Point defects in crystals that contain germanium, calculated change in volume per atom and distance to the site's neighbours

Calculated change in volume per atom and distance to the site's neighbours for 10 point defects in crystals that contain germanium. Method PET-OMat-S, program UPET.

\begin{tabular}{lrrrr}
\hline
crystal & crystal structure & defect & change in volume (\%) & mean distance to neighbours (Å) \\
\hline
Ge & diamond & Na-doped, cell of 32 atoms & 2.6 & 2.73 \\
Si7Ge & Cm & 3.57\% Mg & 2.0 & 2.58 \\
GeO2 & rutile & 6.25\% Se & 1.5 & 2.02 \\
Ge11Sn5 & Pmm2 & 9.09\% As & 1.2 & 2.65 \\
SiGe3 & R3m & As-doped, cell of 28 atoms & 1.1 & 2.54 \\
Si2GeSn & P-4m2 & 12.5\% Mg, +2\% biaxial strain in the (001) plane & 0.7 & 2.59 \\
Si3Ge3N8 & P-6 & 6.25\% O & 0.5 & 1.93 \\
SiGe & P-6m2 & 6.25\% Al, +0.8\% biaxial strain in the (0001) plane & 0.4 & 2.46 \\
Ni4Si3Ge & R3 & 6.25\% Fe & -0.5 & 2.60 \\
Zn2AuPtGe2 & R3m & Si-doped, cell of 24 atoms & -0.9 & 2.83 \\
\hline
\end{tabular}

Range of distance to the site's neighbours: from 1.93 Å for Si3Ge3N8 with 6.25% O to 2.83 Å for Si-doped Zn2AuPtGe2. Checked distance to the site's neighbours against change in volume per atom: no clear connection in these data. Si7Ge with 3.57% Mg and Ni4Si3Ge with 6.25% Fe: nearly equal distance to the site's neighbours (2.58 Å, 2.60 Å), clearly different change in volume per atom (2.0 %, -0.5 %).